**Arsenic-doped crystals: substitution energy and maximum gap near the Fermi level**

Here are 8 arsenic-doped crystals, each with its substitution energy and maximum gap near the Fermi level. The numbers come from calculations with r2SCAN, run in the unnamed code.

| crystal | crystal structure | defect | substitution energy (eV) | max. gap near the Fermi level (eV) |
|---|---|---|---|---|
| LiTaO3 | R3c | As-doped, cell of 40 atoms | 6.56 | 2.1 |
| LiNbO3 | R3c | As-doped, cell of 40 atoms | 6.33 | 3.2 |
| GaN | zinc blende | As-doped, cell of 54 atoms | 3.47 | 1.5 |
| BeCd3S4 | P-43m | As-doped, cell of 32 atoms | 2.72 | 1.6 |
| Ge3C5 | P-43m | As-doped, cell of 64 atoms | 1.98 | 1.3 |
| CdGeP2 | I-42d | As-doped, cell of 32 atoms | 1.51 | 0.7 |
| Cu2GeTeS2 | Imm2 | As-doped, cell of 30 atoms | 1.22 | 0.2 |
| SiGe | P1 | As-doped, cell of 48 atoms | 0.54 | 0.7 |

The maximum gap near the Fermi level spans a range from 0.2 eV for As-doped Cu2GeTeS2 to 3.2 eV for As-doped LiNbO3. As a rule, the maximum gap near the Fermi level is larger where the substitution energy is higher. As-doped LiTaO3 and As-doped LiNbO3 break the pattern. The substitution energy of As-doped LiTaO3, 6.56 eV, is higher than the 6.33 eV of As-doped LiNbO3. Even so, its maximum gap near the Fermi level is smaller: 2.1 eV against 3.2 eV. On average, the maximum gap near the Fermi level is 0.7 eV for the 4 crystals that contain germanium. For the rest, it is 2.1 eV. No defect here is charged. Atoms added or removed are exchanged with the pure elements.